### Band gap, effective hole mass and density of crystals that contain indium

Below are 10 crystals that contain indium with their band gap, effective hole mass and density. All values were calculated in CP2K at the LDA level.

| crystal | structure | band gap (eV) | hole mass (mₑ) | density (g/cm³) |
|---|---|---|---|---|
| ScInN2 | R-3m | 1.82 | 0.4 | 6.71 |
| AlIn3N4 | Pc | 0.54 | 0.3 | 6.42 |
| ScAlGa2In2N6 | P1 | 1.93 | 2.1 | 5.74 |
| InAlN2 | Pca2_1 | 1.71 | 0.6 | 5.69 |
| Al3InO6 | R3 | 3.73 | 2.3 | 5.24 |
| Al3InSb2As2 | Pm | 0.69 | 0.2 | 4.62 |
| Ga2InP3 | Cm | 1.01 | 0.2 | 4.50 |
| Sc3InSe3S3 | R3m | 0.98 | 0.6 | 4.44 |
| Al2In3P5 | Imm2 | 1.21 | 0.4 | 4.03 |
| ScAl6Ga3In2P12 | P1 | 1.45 | 0.4 | 3.34 |

Where the effective hole mass is larger, the band gap tends to be larger as well. Against the trend, Sc3InSe3S3 has a band gap of 0.98 eV, smaller than the 1.82 eV of ScInN2, even though its effective hole mass of 0.6 mₑ is larger than the 0.4 mₑ of ScInN2.